Table of transverse speed of sound and mean nearest-neighbour distance for crystals of two elements

Calculations with PET-OMAD-S in UPET 0.3.1 yield the transverse speed of sound and mean nearest-neighbour distance of the 12 crystals of two elements in the table.

| crystal | structure | transverse speed of sound (km/s) | mean nearest-neighbour distance (Å) |
|---|---|---|---|
| CaSi2 | P4_332 | 2.27 | 2.5917 |
| MoO3 | P4/nmm | 3.97 | 1.8004 |
| W4Mo3 | I4/mmm | 2.65 | 2.7216 |
| GeS | R3m | 2.65 | 2.5404 |
| GaRh | P2_13 | 2.32 | 2.5061 |
| Mg3Bi | Cu3Au type | 1.66 | 3.2276 |
| AlNi | C2/m | 3.44 | 2.4405 |
| KO | P6_3/mmc | 2.33 | 2.1233 |
| FeP2 | Pnnm | 5.10 | 2.2133 |
| GeO2 | P4_12_12 | 2.42 | 1.7532 |
| SrMg | CsCl type | 2.11 | 3.5719 |
| Cu3Pt | Cu3Au type | 2.14 | 2.5924 |

Of the crystals listed, SrMg has the largest mean nearest-neighbour distance, at 3.5719 Å, and GeO2 the smallest mean nearest-neighbour distance, at 1.7532 Å. A higher transverse speed of sound mostly goes with a smaller mean nearest-neighbour distance.

An exception is W4Mo3: its transverse speed of sound is higher than that of GaRh (2.65 km/s against 2.32 km/s), yet its mean nearest-neighbour distance is larger (2.7216 Å against 2.5061 Å). The transverse speed of sound hardly separates SrMg from Cu3Pt, at 2.11 km/s and 2.14 km/s, while the mean nearest-neighbour distance does, at 3.5719 Å and 2.5924 Å.